The table below lists the density and mean nearest-neighbour distance of 20 crystals of three elements, calculated with PET-OMAD-S in UPET. The mean atomic mass was not a result of the calculations. It followed from the chemical formula.

```
crystal	structure	mean atomic mass (u)	density (g/cm³)	mean nearest-neighbour distance (Å)
Pb8Te7Se	Fmm2	164	8.2	3.1788
Zn3Pt3Sn2	Pmm2	127	12.7	2.6501
Sn3Te2Se	P-3m1	115	6.5	3.0612
PbBrCl	P-42_1m	108	5.1	2.9163
AlGa7Sb8	P3m1	93	5.4	2.6449
Re3P2S3	P-62m	90	10.2	2.3607
Nb6AlSb	Pm-3	88	8.4	2.6450
GaIn2As3	P3m1	87	5.5	2.5449
GaCdCu	Pmmm	82	7.7	2.5525
V2TlS2	I4/mmm	74	6.6	2.5399
Ga2SbP	R3m	73	5.0	2.4286
TaCuN2	R-3m	68	9.3	1.8973
Zr2HfN3	I4/mmm	67	9.6	2.2390
ZrHfS4	I4_1/a	66	5.4	2.4630
RbOs2O6	Fd-3m	62	7.2	2.0402
GaAlAs2	Pmc2_1	62	4.5	2.4522
PbTiO3	I4/m	61	6.9	1.9133
YTaO4	I4_1/a	56	7.6	1.9564
HfTi3O8	C222	38	5.2	1.9341
ScBN2	C2/m	21	3.9	1.6522
```

A larger mean nearest-neighbour distance mostly went together with a higher mean atomic mass. The trend did not hold for V2TlS2 compared with Re3P2S3. Although V2TlS2 had the larger mean nearest-neighbour distance (2.5399 Å versus 2.3607 Å), its mean atomic mass (74 u) was lower than that of Re3P2S3 (90 u). The largest mean nearest-neighbour distance in the table belonged to Pb8Te7Se, at 3.1788 Å, and the smallest to ScBN2, at 1.6522 Å.